### Calculated Fermi velocity and density of states near the Fermi level of crystals that contain bismuth

Calculations with PBEsol+D3(BJ) in GPAW were carried out for 6 crystals that contain bismuth, and the resulting Fermi velocity and density of states near the Fermi level are collected below. All calculations were performed on structures relaxed with PBE+D3(BJ). Unlike the other values, the mean atomic mass was not calculated but taken from the formula. These results do not show that every crystal listed can be made. Some of them exist only on paper.

| crystal | mean Fermi velocity (×10⁵ m/s) | DOS within 0.2 eV of the Fermi level (states/eV per atom) | mean atomic mass (u) |
|---|---|---|---|
| Hg2BiBr (R3m) | 3.6 | 0.18 | 172.5 |
| AuBiPF (P3m1) | 5.3 | 0.50 | 114.0 |
| AuBiNF (P3m1) | 5.6 | 0.44 | 109.7 |
| InBiNF (P3m1) | 10.5 | 0.18 | 89.2 |
| AgBiNF (P3m1) | 4.8 | 0.51 | 87.5 |
| CuBiNF (P3m1) | 4.1 | 0.63 | 76.4 |

The mean atomic mass and the density of states near the Fermi level tend to move in opposite directions, a higher mean atomic mass usually being accompanied by a lower density of states near the Fermi level. An exception is seen for AuBiPF and InBiNF: AuBiPF has the higher mean atomic mass of the two (114.0 u against 89.2 u), yet its density of states near the Fermi level is higher (0.50 states/eV per atom against 0.18 states/eV per atom). InBiNF and AgBiNF have nearly the same mean atomic mass (89.2 u and 87.5 u) but clearly different values of the density of states near the Fermi level (0.18 states/eV per atom and 0.51 states/eV per atom). The series CuBiNF 0.63 states/eV per atom, AgBiNF 0.51 states/eV per atom, AuBiNF 0.44 states/eV per atom, in which one element is exchanged down its group, shows the density of states near the Fermi level falling at each step.